## Results for point defects in crystals that contain nitrogen: density of states near the Fermi level and defect formation energy

The table below holds the density of states near the Fermi level and defect formation energy of 7 point defects in crystals that contain nitrogen, obtained from PBE calculations performed in Quantum ESPRESSO.

| crystal | crystal structure | defect | DOS within 0.4 eV of the Fermi level (states/eV per atom) | defect formation energy (eV) |
|---|---|---|---|---|
| Ta2N | P-31m | O interstitial, cell of 28 atoms | 0.419 | −1.49 |
| TaMoN2 | P-3m1 | N vacancy, cell of 35 atoms | 0.405 | 2.46 |
| Zr2Hf3N5 | R-3m | Zr vacancy, cell of 29 atoms | 0.268 | 2.33 |
| TaNbN2 | Pm | Ta vacancy (site 3 of 3), cell of 23 atoms | 0.253 | 4.10 |
| Ga4In2As3N3 | P3m1 | Ga vacancy (site 4 of 4), cell of 35 atoms | 0.239 | 1.82 |
| Al2Ga4PN5 | P3m1 | Ga vacancy (site 2 of 4), cell of 35 atoms | 0.169 | 3.98 |
| AlGaAsN | P3m1 | Ga-on-Al antisite (site 1 of 3), cell of 36 atoms | 0.160 | 0.54 |

No consistent trend connects the defect formation energy with the density of states near the Fermi level here. At the extremes of density of states near the Fermi level lie the O interstitial in Ta2N, with 0.419 states/eV per atom, and the Ga-on-Al antisite in AlGaAsN, with 0.160 states/eV per atom. The defects considered carry no charge. Their energies are given for atoms exchanged with the pure elements.